Tin-doped crystals: substitution energy, change in volume per atom, maximum gap near the Fermi level and distance to the site's neighbours

In this exercise we look at 15 tin-doped crystals. For each one, the substitution energy, change in volume per atom, maximum gap near the Fermi level and distance to the site's neighbours were calculated with PBE, using VASP.

```
crystal,crystal structure,defect,substitution energy (eV),change in volume (%),max. gap near the Fermi level (eV),mean distance to neighbours (Å)
Al2O3,R-3c,"Sn-doped, cell of 40 atoms",6.96,3.91,3.4,2.186
AlBO3,R-3c,"Sn-doped, cell of 40 atoms",5.85,5.63,2.8,2.213
TaNbO5,Cm,"Sn-doped, cell of 28 atoms",5.85,0.74,2.3,2.078
Al5Ga2InN8,P-42m,"Sn-doped, cell of 32 atoms",4.89,3.59,1.9,2.092
MgZnAl4O8,Cm,"Sn-doped, cell of 28 atoms",4.62,4.72,2.0,2.231
Si3N4,P6_3/m,"Sn-doped, cell of 28 atoms",4.32,4.23,3.6,1.986
Sc2GaInO6,R3,"Sn-doped, cell of 40 atoms",2.01,2.40,2.8,2.134
AlP,zinc blende,"Sn-doped, cell of 54 atoms",1.95,0.66,1.6,2.539
Al2AsP,R3m,"Sn-doped, cell of 32 atoms",1.85,1.24,1.1,2.608
VCoSi,half-Heusler,"Sn-doped, cell of 24 atoms",1.69,2.88,0.6,2.458
Nb3Ga3N8,Pm,"Sn-doped, cell of 28 atoms",1.64,1.71,1.5,2.086
RbLaAl2As2,Pm,"Sn-doped, cell of 24 atoms",1.21,1.12,0.3,2.836
SiGeO4,P-42_1m,"Sn-doped, cell of 24 atoms",0.84,3.96,2.3,2.022
ScIn3O6,R3,"Sn-doped, cell of 30 atoms",0.80,0.79,1.7,2.145
LuAl2BiO6,R3,"Sn-doped, cell of 40 atoms",0.44,-0.38,1.4,2.308
```

The maximum gap near the Fermi level ranges from 0.3 eV for Sn-doped RbLaAl2As2 up to 3.6 eV for Sn-doped Si3N4. Comparing the columns, crystals with a larger maximum gap near the Fermi level mostly have a smaller distance to the site's neighbours. A departure from this is found for Sn-doped AlBO3 and Sn-doped Nb3Ga3N8. Although the maximum gap near the Fermi level of Sn-doped AlBO3 is larger (2.8 eV versus 1.5 eV), its distance to the site's neighbours is larger (2.213 Å versus 2.086 Å). Among the crystals, 8 contain oxygen. Their maximum gap near the Fermi level averages 2.3 eV, and that of the other crystals averages 1.5 eV. The defects are neutral, and their energies are for atoms exchanged with the pure elements.